Calculations with PBEsol in VASP 6.6.1 gave effective hole mass and formation energy for 10 crystals of space group R3. The table collects the results.

| crystal | hole mass (mₑ) | formation energy (eV/atom) |
|---|---|---|
| Ca3Ga3Ge2SnH3 | 0.20 | -0.46 |
| MgZn3Cd2O6 | 0.40 | -1.51 |
| Si5SnC6 | 0.64 | -0.05 |
| Mg3SeS2 | 0.68 | -1.35 |
| TiMnNi2O6 | 1.43 | -1.79 |
| Lu3Al4InO12 | 1.95 | -3.11 |
| MgCdGe2O6 | 2.12 | -1.89 |
| Li4TaNb3O12 | 2.16 | -2.71 |
| LaScAlBiO6 | 2.17 | -2.92 |
| Na2Li2Ta3NbO12 | 2.56 | -2.71 |

Of the crystals in the table, Si5SnC6 has the highest formation energy, at -0.05 eV/atom. The lowest formation energy belongs to Lu3Al4InO12, at -3.11 eV/atom. A larger effective hole mass mostly goes with a lower formation energy. This is a tendency, not a strict rule. One exception is Na2Li2Ta3NbO12. Its effective hole mass of 2.56 mₑ exceeds the 1.95 mₑ of Lu3Al4InO12. Its formation energy, -2.71 eV/atom, is nevertheless higher than the -3.11 eV/atom of Lu3Al4InO12.